# Calculated volume per atom and degree of spin polarisation near the Fermi level of crystals that contain vanadium

For 15 crystals that contain vanadium, the volume per atom and degree of spin polarisation near the Fermi level were calculated with PBEsol in GPAW. The values are collected in the following table.

| crystal | volume per atom (Å³) | degree of spin polarisation (%) |
|---|---|---|
| VInTl2F6 (Fm-3m) | 17.6 | 100.0 |
| V2Cu3Ir3 (P-4m2) | 12.8 | 35.5 |
| Ba2VSiS6 (P-3m1) | 21.3 | 97.3 |
| RbVCuN2 (P-4m2) | 15.8 | 52.3 |
| VFeAs2 (P-3m1) | 14.3 | 31.7 |
| TiVO4 (Cmmm) | 10.1 | 97.7 |
| VGa3 (Pm-3n) | 15.7 | 33.4 |
| VPtTe4 (P2/m) | 24.7 | 47.9 |
| VPb3 (Pm-3n) | 25.6 | 25.1 |
| HfVS4 (P-4m2) | 18.0 | 87.2 |
| KVO2 (P4/mmm) | 12.4 | 99.9 |
| KVTe2 (R3m) | 28.3 | 97.3 |
| BaVS3 (P6_3/mmc) | 21.1 | 81.4 |
| KVS2 (R3m) | 19.9 | 100.0 |
| VCo2Pb (Heusler) | 13.8 | 63.6 |

The volume per atom ranges from 10.1 Å³ for TiVO4 to 28.3 Å³ for KVTe2. The values in the table reveal no clear connection between degree of spin polarisation near the Fermi level and volume per atom. TiVO4 and KVTe2 differ little in degree of spin polarisation near the Fermi level (97.7 % and 97.3 %) but markedly in volume per atom (10.1 Å³ and 28.3 Å³).